Using the unnamed code at the r2SCAN level, we have calculated the density and mean nearest-neighbour distance of 16 crystals that contain titanium. The results are collected in the table below. Values of the mean atomic mass are derived from the formula rather than from the calculations.

\begin{tabular}{lrrr}
\hline
crystal & mean atomic mass (u) & density (g/cm³) & mean nearest-neighbour distance (Å) \\
\hline
Ti2MnNiO6 (R3) & 31 & 4.9 & 1.899 \\
ZrTiO4 (P4/mmm) & 34 & 5.6 & 2.126 \\
Ti2NbRu4W (Pmmm) & 97 & 10.9 & 2.646 \\
Ti2CO (R-3m) & 31 & 5.1 & 2.123 \\
TiTaCN (P3m1) & 64 & 10.2 & 2.163 \\
BaTi2PbO6 (Fm-3m) & 54 & 7.1 & 2.147 \\
BaCaTi2O6 (P4/mmm) & 37 & 5.1 & 2.103 \\
Sr2Ti2As2OF2 (I4/mmm) & 53 & 5.0 & 2.369 \\
Ti4In2CO (P-3m1) & 56 & 6.4 & 2.329 \\
La2YTi3O9 (P4/mmm) & 44 & 6.1 & 2.106 \\
Y2Ti2O7 (Fd-3m) & 35 & 5.0 & 2.019 \\
TiAlWC (P6\_3mc) & 68 & 8.5 & 2.271 \\
TiMo3N4 (P-6m2) & 49 & 8.2 & 2.139 \\
Hf3TiO8 (I-42m) & 59 & 9.0 & 1.972 \\
Hf2TiN3 (P-3m1) & 74 & 11.3 & 2.208 \\
Ti12In2TlSn (P-6m2) & 70 & 6.5 & 2.918 \\
\hline
\end{tabular}

In broad terms, the mean atomic mass tends to be higher where the mean nearest-neighbour distance is larger. Comparing ZrTiO4 with Hf3TiO8 illustrates a departure from the trend. With a mean nearest-neighbour distance of 2.126 Å against 1.972 Å, ZrTiO4 might be expected to follow the pattern, yet its mean atomic mass of 34 u is lower than the 59 u found for Hf3TiO8. Likewise, Sr2Ti2As2OF2 exceeds TiTaCN in mean nearest-neighbour distance, with a larger value of 2.369 Å against 2.163 Å, whilst its mean atomic mass of 53 u is lower than the 64 u obtained for TiTaCN.